Calculated distance to the site's neighbours and change in volume per atom of point defects in crystals that contain nitrogen

Each row of the table is one of 12 point defects in crystals that contain nitrogen. The columns give the distance to the site's neighbours and change in volume per atom. These are results of PET-OMat-S calculations in UPET.

```
crystal     crystal structure                                                                 defect  mean distance to neighbours (Å)  change in volume (%)
YScInN3                  P3m1                                             Hf-doped, cell of 24 atoms                            2.264                 −1.71
Ti2CN                    Pmm2                                                                  25% O                            2.205                 −0.99
GaAlN2                   P3m1      O-doped, −2% biaxial strain in the (0001) plane, cell of 36 atoms                            1.991                  0.30
Ti5In2CoN2             I4/mmm                                                                  5% Zr                            2.220                  1.12
Zr2HfTi2N5               C2/m                                                                 25% Ta                            2.214                 −1.34
Mg2SiGeN4                  Pc                                             Ga-doped, cell of 32 atoms                            1.938                  2.31
ZrHf4N5                I4/mmm                                                                  10% O                            2.297                  0.00
BN                     Cmc2_1  Si-doped, +1.6% biaxial strain in the (11-20) plane, cell of 32 atoms                            1.854                  2.48
BaNa2BrN               P4/mmm                                                               6.25% Cd                            2.115                  0.92
ScAlN2                 P4/mmm      Hf-doped, +2% biaxial strain in the (001) plane, cell of 32 atoms                            2.174                  0.40
Al2GaB2N5                 R3m                                                                  20% C                            1.583                  2.54
Hf4N3                     R3m                                                               6.25% Zr                            2.279                  0.26
```

As a rule, a larger change in volume per atom goes with a smaller distance to the site's neighbours in this table. The tendency does not hold for Ti5In2CoN2 with 5% Zr and O-doped GaAlN2. The change in volume per atom of Ti5In2CoN2 with 5% Zr is 1.12 %, that of O-doped GaAlN2 is 0.30 %. The distance to the site's neighbours of Ti5In2CoN2 with 5% Zr is 2.220 Å, that of O-doped GaAlN2 is 1.991 Å, so it is larger for Ti5In2CoN2 with 5% Zr. Hf4N3 with 6.25% Zr and Zr2HfTi2N5 with 25% Ta are another exception. Hf4N3 with 6.25% Zr has the larger change in volume per atom, with 0.26 % against −1.34 %. Yet its distance to the site's neighbours of 2.279 Å is larger than that of Zr2HfTi2N5 with 25% Ta, which is 2.214 Å. The largest distance to the site's neighbours in the table belongs to ZrHf4N5 with 10% O, at 2.297 Å. The smallest belongs to Al2GaB2N5 with 20% C, at 1.583 Å. The mean distance to the site's neighbours is 1.916 Å for the 3 crystals that contain aluminium. It is 2.154 Å for the others.